## Calculated density, volume per atom and formation energy for crystals that contain arsenic

I ran PBEsol calculations in VASP for 9 crystals that contain arsenic, and the table collects the resulting density, volume per atom and formation energy. The mean atomic mass in the table is not a calculated result. It follows directly from the formula.

```
crystal      structure  density (g/cm³)  mean atomic mass (u)  volume per atom (Å³)  formation energy (eV/atom)
Al4SbAs2N         Pmm2              4.1                 49.19                  20.1                     -0.3202
Ga4Sb3As           R3m              5.5                 89.89                  27.1                     -0.1462
Al3GaIn3As7        R3m              4.8                 72.83                  25.1                     -0.2878
AlGaSbAs            Pm              4.7                 73.35                  25.9                     -0.2031
Al6Sb5As            Cm              4.1                 70.47                  28.2                     -0.1480
In3B3AsN5           Cm              5.6                 43.49                  12.9                      0.0474
In4SbAsP2          R3m              5.3                 89.74                  28.3                     -0.1276
InAs              Pa-3              6.2                 94.87                  25.6                     -0.1055
SrLa3As3S        P-6m2              4.8                 95.15                  33.0                     -1.3611
```

Crystals with a higher mean atomic mass tend to have a larger volume per atom as well, though this is a tendency rather than a strict rule. The trend does not hold everywhere. InAs has a higher mean atomic mass than Al6Sb5As (94.87 u vs. 70.47 u), and still its volume per atom (25.6 Å³) is smaller than that of Al6Sb5As (28.2 Å³). The largest volume per atom in the table belongs to SrLa3As3S (33.0 Å³), and the smallest to In3B3AsN5 (12.9 Å³).